In this example, VASP and G0W0@PBE were used to calculate the band gaps for 10 crystals that contain lithium, and the results are collected in the table below. For the geometry, the structures were taken as relaxed earlier with PBEsol. The mean atomic mass in the table is not a calculated result. It follows directly from the chemical formula.

```
crystal       structure  mean atomic mass (u)  band gap (eV)
Li2O       antifluorite                  9.96          7.292
LiIO4            I4_1/a                 32.97          3.544
Li2TaNbO6           R-3                 38.37          4.161
LiAlC          P6_3/mmc                 15.31          2.539
LiNbO2         P6_3/mmc                 32.96          2.429
Li2ZnCdP2           R3m                 42.27          1.661
LiAgS      half-Heusler                 48.96          1.145
LiHO                R3m                  7.98          7.753
LiNbCl6             R-3                 39.07          3.816
LiC                Immm                  9.48          5.497
```

The largest band gap belongs to LiHO, at 7.753 eV. At the other end sits LiAgS, whose band gap of 1.145 eV is the smallest in the table. As a general pattern, the mean atomic mass tends to be lower where the band gap is larger. Some crystals may not follow it. Not every pair follows it. Compare Li2TaNbO6 and LiAlC: the band gap of Li2TaNbO6 is 4.161 eV, that of LiAlC is 2.539 eV, but for the mean atomic mass we find 38.37 u for Li2TaNbO6 and 15.31 u for LiAlC, so the mean atomic mass of Li2TaNbO6 is higher. Splitting the table into two groups helps. Those that contain oxygen, 5 crystals in all, average 5.036 eV in band gap, compared with 2.932 eV for the rest.